For this exercise we computed the density of states near the Fermi level and Fermi velocity of 12 crystals of four elements with PBEsol, using FLEUR, and collected the results in the following table. The structures entering these calculations come from an earlier relaxation with r2SCAN. Only the mean atomic mass stands apart here, as it is obtained from the formula and not from the calculations.

| crystal | structure | mean atomic mass (u) | DOS within 0.2 eV of the Fermi level (states/eV per atom) | mean Fermi velocity (×10⁵ m/s) |
|---|---|---|---|---|
| TiCrSiC | R3m | 35.0 | 0.952 | 2.3 |
| AlBSbAs | R3m | 58.6 | 0.185 | 4.0 |
| HfTiCN | R3m | 63.1 | 0.308 | 6.5 |
| NbAlRhRu | P4mm | 81.0 | 0.646 | 4.1 |
| TiTaAlRu | P4mm | 89.2 | 1.136 | 2.5 |
| AlCuAgPt | Pmmm | 98.4 | 0.365 | 7.2 |
| FeCoPdPt | Pmmm | 104.1 | 0.820 | 3.5 |
| CoCuRhIr | P3m1 | 104.4 | 1.007 | 3.3 |
| CoPdPtRu | Pmmm | 115.4 | 1.532 | 2.9 |
| InCuAgAu | F-43m | 120.8 | 0.268 | 13.1 |
| LuYZrTa | Pmm2 | 134.0 | 1.068 | 2.4 |
| RhIrWMo | Pmmm | 143.7 | 0.502 | 6.9 |

As for the Fermi velocity, the two ends of the range are marked by InCuAgAu with 13.1 ×10⁵ m/s and by TiCrSiC with 2.3 ×10⁵ m/s. As a rule, though not without exceptions, the crystals whose Fermi velocity is higher are those whose density of states near the Fermi level is lower. Contrary to this tendency, AlCuAgPt has a higher Fermi velocity than AlBSbAs (7.2 ×10⁵ m/s against 4.0 ×10⁵ m/s), while its density of states near the Fermi level is higher (0.365 states/eV per atom against 0.185 states/eV per atom). Likewise, the density of states near the Fermi level of CoPdPtRu, 1.532 states/eV per atom, is higher than that of TiCrSiC, 0.952 states/eV per atom, even though the Fermi velocity of CoPdPtRu is higher (2.9 ×10⁵ m/s versus 2.3 ×10⁵ m/s). Grouping the crystals gives the following means for the Fermi velocity: 7.9 ×10⁵ m/s for the 3 that contain copper, and 3.9 ×10⁵ m/s for the remainder.